Here we turn to 20 crystals of the CsCl type. Their Fermi velocity and volume per atom, as listed in the table, come from calculations with TPSS performed in VASP.

| crystal | mean Fermi velocity (×10⁵ m/s) | volume per atom (Å³) |
|---|---|---|
| CuHg | 14.1 | 16.19 |
| LiAg | 10.1 | 15.30 |
| InAg | 11.9 | 20.55 |
| PdSn | 8.3 | 18.46 |
| AlPt | 9.5 | 14.57 |
| YRh | 4.9 | 19.83 |
| TiAu | 3.0 | 17.19 |
| NbRu | 3.3 | 15.90 |
| TiCo | 3.9 | 12.97 |
| YCu | 5.8 | 20.50 |
| NiAu | 2.5 | 13.90 |
| LiBi | 14.1 | 23.00 |
| IrRu | 4.2 | 14.61 |
| MgAg | 12.7 | 18.17 |
| TiRu | 7.3 | 14.35 |
| TiPt | 3.9 | 15.75 |
| BeAu | 13.3 | 12.83 |
| ZnCu | 13.6 | 12.40 |
| YIr | 4.7 | 19.86 |
| AgPt | 3.7 | 16.15 |

Of the crystals listed, LiBi has the largest volume per atom, at 23.00 Å³, and ZnCu the smallest, at 12.40 Å³. The volume per atom gives little indication of the Fermi velocity here. Despite an almost equal volume per atom, 14.57 Å³ for AlPt and 14.61 Å³ for IrRu, the two crystals show a distinctly different Fermi velocity: 9.5 ×10⁵ m/s and 4.2 ×10⁵ m/s, respectively. Splitting the table, one finds a mean volume per atom of 20.06 Å³ among the 3 crystals that contain yttrium and of 16.02 Å³ among the others.